## Computed maximum atomic spin moment and density of states near the Fermi level for point defects in crystals that contain oxygen

Here are the maximum atomic spin moment and density of states near the Fermi level of 9 point defects in crystals that contain oxygen. None of these values is taken from experiment: each comes from my own PBE calculation in VASP 6.6.1. The geometries come from a prior relaxation with PBEsol.

| crystal | crystal structure | defect | max. spin moment of an atom (μB) | DOS within 0.4 eV of the Fermi level (states/eV per atom) |
|---|---|---|---|---|
| VO2 | P4_2/mnm | H interstitial, cell of 25 atoms | 1.2 | 0.460 |
| SrRuO3 | Imma | 8.33% N | 1.3 | 0.457 |
| SrFeCO2 | P4/mmm | 25% N | 2.1 | 0.417 |
| CdNi2O4 | I4_1/a | Al-doped, cell of 28 atoms | 0.9 | 0.404 |
| CaIrO3 | Cmcm | Ta-doped, cell of 30 atoms | 0.5 | 0.369 |
| Al2NiO4 | spinel | Sb-doped, cell of 28 atoms | 1.4 | 0.265 |
| Cr2GaAuO4 | C2/m | 25% Rh, −1% biaxial strain in the (001) plane | 2.8 | 0.185 |
| MnInO3 | P6_3/mmc | Mn vacancy, cell of 29 atoms | 3.4 | 0.113 |
| LiMg6MnO8 | P4/mmm | H-doped, cell of 32 atoms | 4.0 | 0.078 |

I find the highest density of states near the Fermi level for the H interstitial in VO2 (0.460 states/eV per atom) and the lowest for H-doped LiMg6MnO8 (0.078 states/eV per atom). Crystals with a higher density of states near the Fermi level mostly have a smaller maximum atomic spin moment. I note an exception in SrRuO3 with 8.33% N and Ta-doped CaIrO3: SrRuO3 with 8.33% N has the higher density of states near the Fermi level (0.457 states/eV per atom, against 0.369 states/eV per atom for Ta-doped CaIrO3), while its maximum atomic spin moment of 1.3 μB is larger than the 0.5 μB of Ta-doped CaIrO3.